# Calculated density and mean nearest-neighbour distance for crystals that contain antimony

VASP 6.6.1 calculations at the rev-vdW-DF2 level gave the density and mean nearest-neighbour distance of the 10 crystals that contain antimony listed here. Unlike the other columns, the mean atomic mass follows directly from the formula.

```
crystal,density (g/cm³),mean atomic mass (u),mean nearest-neighbour distance (Å)
PtSb2 (Pa-3),10.499,146.20,2.70
CrWSb2Cl2 (P-6m2),6.832,91.71,2.66
Sb2Se3 (P-3m1),5.741,96.09,2.85
GeSb2S4 (R3m),4.532,63.48,2.66
CuSn2SbBr8 (P4mm),4.589,88.50,2.78
ScGeSb3Te7 (P3m1),6.120,114.67,2.98
Ge2BiSb3Te8 (R3m),6.548,124.31,3.01
BiSbSe3 (R3m),6.733,113.53,2.89
BSbN2 (Pmmn),5.692,40.15,1.64
SrPbSbI (R3m),5.921,135.87,3.20
```

- The largest mean nearest-neighbour distance belongs to SrPbSbI, the smallest to BSbN2.
- Crystals with a higher mean atomic mass mostly have a larger mean nearest-neighbour distance.
- One exception: PtSb2 has a higher mean atomic mass than ScGeSb3Te7 (146.20 u against 114.67 u), while its mean nearest-neighbour distance is smaller (2.70 Å against 2.98 Å).